### Volume per atom and band gap across crystals that contain sulfur

The table lists the volume per atom and band gap of 11 crystals that contain sulfur, calculated with PBE in GPAW. No calculation enters the mean atomic mass, which follows from the formula.

| crystal | volume per atom (Å³) | band gap (eV) | mean atomic mass (u) |
|---|---|---|---|
| Pb2TeS (R-3m) | 30.845 | 0.577 | 143.51 |
| Pb4TeSe2S (Pmmm) | 30.521 | 0.170 | 143.30 |
| Hg4TeSeS2 (P3m1) | 30.343 | 0.000 | 134.13 |
| Pb8Se5S3 (C2/m) | 28.797 | 0.373 | 134.29 |
| HfTiPb2S6 (Pmm2) | 25.954 | 0.600 | 83.31 |
| PtTeS (F-43m) | 25.788 | 0.633 | 118.25 |
| CuBiS2 (I-42d) | 24.916 | 0.249 | 84.16 |
| AuSn2SbS5 (P3m1) | 24.499 | 0.000 | 79.61 |
| Ge4TeSeS2 (I-4m2) | 22.529 | 0.000 | 70.15 |
| CuBiS2 (P4/mmm) | 21.162 | 0.000 | 84.16 |
| Nb3SnS8 (P-4m2) | 19.717 | 0.000 | 54.49 |

The largest volume per atom belongs to Pb2TeS, the smallest to Nb3SnS8. Crystals with a larger volume per atom mostly have a higher mean atomic mass. AuSn2SbS5 runs against this: its volume per atom is larger than that of CuBiS2 (P4/mmm) (24.499 Å³ against 21.162 Å³), but its mean atomic mass is lower (79.61 u against 84.16 u). The 4 crystals that contain lead have a mean volume per atom of 29.029 Å³, the others one of 24.136 Å³. These results do not establish that each crystal can be made, and some of them exist only on paper.